The density of states near the Fermi level and density shown here for 7 crystals that contain carbon come from rev-vdW-DF2 calculations run in VASP 6.6.1. The mean atomic mass column comes straight from the chemical formula, not from the calculations.

| crystal | structure | mean atomic mass (u) | DOS within 0.2 eV of the Fermi level (states/eV per atom) | density (g/cm³) |
|---|---|---|---|---|
| Pb3C5 | Cm | 85.21 | 0.225 | 7.578 |
| BeHg2SiC2 | P-6m2 | 77.05 | 0.360 | 8.003 |
| Nb4CN2 | I-4m2 | 58.81 | 0.492 | 7.945 |
| Si3GeSn2C4 | P3m1 | 44.23 | 0.160 | 5.030 |
| Ti2CS2 | I4/mmm | 34.37 | 0.343 | 3.279 |
| TiSi3C4 | Pmm2 | 22.52 | 0.173 | 3.025 |
| Si3C2 | R3m | 21.66 | 0.156 | 3.011 |

Nb4CN2 comes out on top for density of states near the Fermi level with 0.492 states/eV per atom, while Si3C2 sits at the bottom with 0.156 states/eV per atom. On the whole, a higher density goes along with a higher density of states near the Fermi level in this table. Compare Pb3C5 with Ti2CS2. Although the density of Pb3C5 is higher (7.578 g/cm³ against 3.279 g/cm³), its density of states near the Fermi level is lower, at 0.225 states/eV per atom against 0.343 states/eV per atom. The mean density of states near the Fermi level is 0.212 states/eV per atom across the 4 crystals that contain silicon, compared with 0.353 states/eV per atom across the others.